Listed here are 6 copper interstitials in crystals that contain nitrogen together with their maximum gap near the Fermi level and maximum shift of a host atom, which were computed with r2SCAN using VASP 6.6.1.

| crystal | crystal structure | defect | max. gap near the Fermi level (eV) | max. shift of a host atom (Å) |
|---|---|---|---|---|
| AlIn2N3 | Cm | Cu interstitial, cell of 37 atoms | 0.94 | 0.7 |
| Ge5SnN8 | Pm | Cu interstitial, cell of 29 atoms | 0.97 | 0.6 |
| SiGe5N8 | Pm | Cu interstitial, cell of 29 atoms | 2.02 | 0.4 |
| Hf3N4 | I-43d | Cu interstitial, cell of 29 atoms | 1.98 | 0.3 |
| Al2Ga3InN6 | Pm | Cu interstitial, cell of 25 atoms | 1.59 | 0.2 |
| CaCN2 | R-3m | Cu interstitial, cell of 33 atoms | 2.06 | 0.2 |

In general, a larger maximum shift of a host atom goes along with a smaller maximum gap near the Fermi level in this set. The Cu interstitial in SiGe5N8 and the Cu interstitial in Al2Ga3InN6 go against this: the Cu interstitial in SiGe5N8 has the larger maximum shift of a host atom of the two (0.4 Å against 0.2 Å), yet its maximum gap near the Fermi level is larger (2.02 eV against 1.59 eV). Of all the crystals in the table, the Cu interstitial in CaCN2 shows the largest maximum gap near the Fermi level (2.06 eV) and the Cu interstitial in AlIn2N3 the smallest (0.94 eV).